### Computed work function and density of states near the Fermi level for films with (100) faces

The table lists 7 films with (100) faces with their work function and density of states near the Fermi level. All values come from optB88-vdW calculations run in SIESTA. The geometries were fixed in advance. They had been relaxed with PBE.

| crystal | crystal structure | film | work function (eV) | DOS within 0.2 eV of the Fermi level (states/eV per atom) |
|---|---|---|---|---|
| CoNiSi4(100) | C2/m | 18.6 Å | 4.974 | 0.21 |
| Ir2B3(100) | C2/m | 10.5 Å | 5.299 | 0.27 |
| WMoSi4(100) | C2/m | 15.7 Å | 4.550 | 0.28 |
| InAg3(100) | C2/m | 15.1 Å | 4.266 | 0.30 |
| WSi2(100) | I4/mmm | 6.5 Å | 4.883 | 0.71 |
| ZrTe(100) | Pnma | 11.1 Å | 4.616 | 0.81 |
| Ti3VCN(100) | Imm2 | 6.1 Å | 3.302 | 0.82 |

Now compare the work function with the density of states near the Fermi level. Crystals whose work function is larger mostly have a lower density of states near the Fermi level. This is a tendency, not a strict rule. Compare WSi2(100) with WMoSi4(100). The work function is 4.883 eV for WSi2(100) and 4.550 eV for WMoSi4(100). The density of states near the Fermi level is 0.71 states/eV per atom for WSi2(100) and 0.28 states/eV per atom for WMoSi4(100). So here the trend breaks, since the density of states near the Fermi level of WSi2(100) is higher.